# Films with (11-20) faces that contain iridium compared by density of states near the Fermi level, surface energy and work function

The table lists the density of states near the Fermi level, surface energy and work function of 9 films with (11-20) faces that contain iridium, which we calculate with PBEsol in Quantum ESPRESSO.

```json
[
  {"crystal": "IrRu(11-20)", "crystal structure": "WC type", "film": "9.5 Å", "DOS within 0.2 eV of the Fermi level (states/eV per atom)": 1.4, "surface energy (J/m²)": 3.7, "work function (eV)": 4.84},
  {"crystal": "IrRuSi4(11-20)", "crystal structure": "R-3m", "film": "7.7 Å", "DOS within 0.2 eV of the Fermi level (states/eV per atom)": 0.5, "surface energy (J/m²)": 1.6, "work function (eV)": 4.89},
  {"crystal": "IrMo(11-20)", "crystal structure": "WC type", "film": "5.5 Å", "DOS within 0.2 eV of the Fermi level (states/eV per atom)": 1.1, "surface energy (J/m²)": 3.3, "work function (eV)": 4.59},
  {"crystal": "NiPd2IrSi2(11-20)", "crystal structure": "P3m1", "film": "4.0 Å", "DOS within 0.2 eV of the Fermi level (states/eV per atom)": 0.7, "surface energy (J/m²)": 1.9, "work function (eV)": 4.88},
  {"crystal": "CuIr(11-20)", "crystal structure": "WC type", "film": "5.3 Å", "DOS within 0.2 eV of the Fermi level (states/eV per atom)": 1.0, "surface energy (J/m²)": 2.6, "work function (eV)": 5.14},
  {"crystal": "LiIr(11-20)", "crystal structure": "WC type", "film": "6.6 Å", "DOS within 0.2 eV of the Fermi level (states/eV per atom)": 1.0, "surface energy (J/m²)": 2.2, "work function (eV)": 3.64},
  {"crystal": "Al3Ir(11-20)", "crystal structure": "R-3m", "film": "7.2 Å", "DOS within 0.2 eV of the Fermi level (states/eV per atom)": 0.5, "surface energy (J/m²)": 1.7, "work function (eV)": 4.38},
  {"crystal": "Mn2CoIrGe2(11-20)", "crystal structure": "P-6m2", "film": "6.2 Å", "DOS within 0.2 eV of the Fermi level (states/eV per atom)": 0.8, "surface energy (J/m²)": 1.7, "work function (eV)": 4.80},
  {"crystal": "CoNiIrSi6(11-20)", "crystal structure": "P3m1", "film": "7.7 Å", "DOS within 0.2 eV of the Fermi level (states/eV per atom)": 0.4, "surface energy (J/m²)": 1.6, "work function (eV)": 4.92}
]
```

Averaged over the 3 crystals that contain silicon, the surface energy is 1.7 J/m², compared with 2.5 J/m² for the rest. The data show a broad trend in which the density of states near the Fermi level is higher where the surface energy is higher. NiPd2IrSi2(11-20) departs from this trend: its surface energy is higher than that of Mn2CoIrGe2(11-20) (1.9 J/m² against 1.7 J/m²), yet its density of states near the Fermi level is lower (0.7 states/eV per atom against 0.8 states/eV per atom).